## Maximum gap near the Fermi level and substitution energy of tin-doped crystals that contain oxygen

The table lists the maximum gap near the Fermi level and substitution energy of 13 tin-doped crystals that contain oxygen, calculated with r2SCAN in VASP 6.6.1.

```
crystal     crystal structure                      defect  max. gap near the Fermi level (eV)  substitution energy (eV)
Ba3Nb2O8                 R-3m  Sn-doped, cell of 26 atoms                               4.158                     7.745
YGaO3                    Pnma  Sn-doped, cell of 40 atoms                               4.063                     3.607
AlGa2InO6                  R3  Sn-doped, cell of 40 atoms                               2.894                     5.783
ScInSi2O7                  C2  Sn-doped, cell of 44 atoms                               2.538                     1.819
GeO2                 P4_2/mnm  Sn-doped, cell of 48 atoms                               2.368                     0.488
B3BiO6                     C2  Sn-doped, cell of 40 atoms                               1.869                     4.805
V2O5                     C2/c  Sn-doped, cell of 42 atoms                               1.808                     4.694
PbTiO3                   P4mm  Sn-doped, cell of 40 atoms                               1.727                     0.374
MgZnO2                   P3m1  Sn-doped, cell of 36 atoms                               1.477                     2.251
MgZn4O5                I4/mmm  Sn-doped, cell of 50 atoms                               1.052                     2.956
AgSbO3                  Fd-3m  Sn-doped, cell of 40 atoms                               0.907                     1.051
MgZn3Cd2O6                 Cm  Sn-doped, cell of 36 atoms                               0.619                     0.094
Bi2TeO2                I4/mmm  Sn-doped, cell of 25 atoms                               0.258                     0.183
```

There is a tendency for the substitution energy to be higher when the maximum gap near the Fermi level is larger. The tendency does not hold for Sn-doped GeO2 and Sn-doped MgZn4O5. Although Sn-doped GeO2 has a larger maximum gap near the Fermi level (2.368 eV against 1.052 eV), its substitution energy of 0.488 eV is lower than the 2.956 eV of Sn-doped MgZn4O5. Sn-doped ScInSi2O7 and Sn-doped V2O5 also go against the tendency. With 2.538 eV, Sn-doped ScInSi2O7 has a larger maximum gap near the Fermi level than Sn-doped V2O5 with 1.808 eV. Its substitution energy is nevertheless lower: 1.819 eV against 4.694 eV.